This table collects 11 point defects in crystals that contain tungsten together with their outward shift of the neighbours and maximum shift of a host atom. The values come from calculations with PET-OMAD-S, run in UPET.

| crystal | crystal structure | defect | mean outward shift of neighbours (Å) | max. shift of a host atom (Å) |
|---|---|---|---|---|
| Ta4WMo5 | P4/mmm | Mo vacancy (site 1 of 3), cell of 39 atoms | -0.01 | 0.030 |
| TaW2N3 | P-6m2 | N vacancy (next to 3 Ta and 3 W), cell of 23 atoms | -0.03 | 0.040 |
| TaNbWP3 | P3m1 | P-on-W antisite, cell of 24 atoms | 0.00 | 0.061 |
| W2MoSi4Ge2 | Cm | Si-on-W antisite (next to 10 Si), cell of 27 atoms | 0.04 | 0.066 |
| NbW2 | I4/mmm | W vacancy, cell of 26 atoms | -0.05 | 0.068 |
| W2MoSi6 | C222 | Mo vacancy, cell of 35 atoms | -0.07 | 0.097 |
| WMo7N8 | Cm | Mo vacancy (site 5 of 5), cell of 31 atoms | 0.00 | 0.131 |
| TiWO4 | P-42_1m | Ti-on-W antisite, cell of 24 atoms | 0.01 | 0.162 |
| WSiC2 | P3m1 | C vacancy (next to 4 W), cell of 31 atoms | -0.24 | 0.263 |
| WTe2 | – | W vacancy, sheet, cell of 35 atoms | -0.06 | 0.276 |
| RuWO4 | P-42_1m | W vacancy, cell of 23 atoms | 0.19 | 0.290 |

The outward shift of the neighbours does not follow the maximum shift of a host atom in any clear way for these crystals. The maximum shift of a host atom runs from 0.030 Å for the Mo vacancy in Ta4WMo5 up to 0.290 Å for the W vacancy in RuWO4.